**Crystals that contain germanium: minimum direct gaps**

Please find below the minimum direct gaps of 12 crystals that contain germanium, which I calculated with r2SCAN+D3(BJ) in GPAW. The calculations used crystal structures that had previously been relaxed with PBE. The mean atomic mass in the table is not a result of the calculations. It follows directly from the formula.

| crystal | minimum direct gap (eV) | mean atomic mass (u) |
|---|---|---|
| CdGeAsN (P3m1) | 0.17 | 68 |
| GeO2 (Pbcn) | 2.02 | 35 |
| GeO2 (P3_121) | 3.93 | 35 |
| Si2GeO6 (C2) | 5.48 | 25 |
| CsGeCl3 (cubic perovskite) | 1.21 | 62 |
| GeO2 (P3_221) | 3.93 | 35 |
| Si3GeO8 (C2/m) | 4.33 | 24 |
| GeSe2 (I-42d) | 2.05 | 77 |
| GeO2 (rutile) | 1.77 | 35 |
| Si2GeO6 (C222) | 5.24 | 25 |
| CdGePN (P3m1) | 0.69 | 58 |
| ZnGeP2 (I-42d) | 1.61 | 50 |

There is a general tendency for the mean atomic mass to be lower where the minimum direct gap is larger. For GeSe2 and CdGePN the tendency is reversed. The minimum direct gap is 2.05 eV for GeSe2 and 0.69 eV for CdGePN, while the mean atomic mass is 77 u and 58 u, so that the mean atomic mass of GeSe2 is higher despite its larger minimum direct gap.

The minimum direct gap is 2.02 eV for GeO2 (Pbcn) and 2.05 eV for GeSe2, practically the same. The mean atomic mass, by contrast, is 35 u and 77 u respectively. The largest minimum direct gap belongs to Si2GeO6 (C2) (5.48 eV), and the smallest minimum direct gap to CdGeAsN (0.17 eV). The 3 crystals that contain silicon have a mean minimum direct gap of 5.02 eV, the others one of 1.93 eV.